Formation energy and volume per atom for a set of crystals of space group I4_1md that contain oxygen

Here are the formation energy and volume per atom I calculated for 14 crystals of space group I4_1md that contain oxygen, using SevenNet-l3i5 as implemented in SevenNet.

\begin{tabular}{lrr}
\hline
crystal & formation energy (eV/atom) & volume per atom (Å³) \\
\hline
InIrO4 & -0.9833 & 12.207 \\
GaIrO4 & -1.1440 & 10.729 \\
GeSnO4 & -1.5811 & 11.222 \\
NbNO & -1.5847 & 13.636 \\
AlIrO4 & -1.6456 & 10.112 \\
SiCO4 & -1.8199 & 9.768 \\
SnSiO4 & -1.9879 & 10.344 \\
SiGeO4 & -2.0865 & 8.816 \\
TiSiO4 & -2.7382 & 9.341 \\
TiTaO4 & -2.8621 & 11.527 \\
TaAlO4 & -2.8852 & 10.606 \\
HfSiO4 & -2.9133 & 10.391 \\
HfTiO4 & -3.2578 & 11.700 \\
ZrHfO4 & -3.4018 & 11.516 \\
\hline
\end{tabular}

Of all the crystals in the table, NbNO has the largest volume per atom, at 13.636 Å³, while SiGeO4 has the smallest, at 8.816 Å³. As far as this table goes, the formation energy shows no clear dependence on the volume per atom. With each step down the group for the one element that changes, the volume per atom increases, as the series AlIrO4 10.112 Å³, GaIrO4 10.729 Å³, InIrO4 12.207 Å³ shows. Averaged over the 5 crystals that contain silicon, the volume per atom is 9.732 Å³, compared with 11.473 Å³ for the rest. Although the volume per atom of GaIrO4 (10.729 Å³) is close to that of TaAlO4 (10.606 Å³), the two crystals are quite far apart in formation energy, with −1.1440 eV/atom against −2.8852 eV/atom.